# Computed minimum optical phonon frequency and elastic constant C13 of crystals of space group P-4m2 that contain nitrogen

Here we turn to 18 crystals of space group P-4m2 that contain nitrogen. Their minimum optical phonon frequency and elastic constant C13, as listed in the table, come from calculations with PBEsol performed in VASP 6.6.1.

```
crystal    min. optical phonon at Γ (cm⁻¹)  C13 (GPa)
B2PN                                400.89        119
GaBN2                               337.12        176
ScAlN2                              268.62        144
InBN2                               242.60        155
ScAlGa2N4                           127.14        144
Pd2NCl                              114.80        104
HfMoN2F2                            112.12        112
Pt2NCl                              101.83        136
Sc2AlInN4                           101.63        137
Y2AlInN4                             99.24        104
Pt2BrN                               92.50        127
GaIn3N4                              91.11        123
KTiCuN2                              89.75         24
In2PN                                85.26         75
NaHfCuN2                             77.08         23
KYMgN2                               44.42          8
In4Sb3N                              23.79         44
LiAgGeN2                             14.49         70
```

Crystals with a higher minimum optical phonon frequency tend to have a higher elastic constant C13 as well. A comparison of Pd2NCl with Pt2BrN runs the other way. With 114.80 cm⁻¹ against 92.50 cm⁻¹, the minimum optical phonon frequency of Pd2NCl is higher, while its elastic constant C13, 104 GPa against 127 GPa, is lower.

A further exception is provided by B2PN and ScAlGa2N4. Although B2PN has the higher minimum optical phonon frequency (400.89 cm⁻¹ against 127.14 cm⁻¹), its elastic constant C13 is lower than that of ScAlGa2N4 (119 GPa against 144 GPa). Taken together, the 3 crystals that contain boron reach a mean minimum optical phonon frequency of 326.87 cm⁻¹. For the remaining crystals the mean is 96.25 cm⁻¹. A close match in minimum optical phonon frequency does not guarantee a similar elastic constant C13. For GaIn3N4 and KTiCuN2, the minimum optical phonon frequency is 91.11 cm⁻¹ and 89.75 cm⁻¹, whereas the elastic constant C13 is 123 GPa and 24 GPa.

Calculations of this kind do not show whether all of these crystals can be made. Some of them exist only on paper.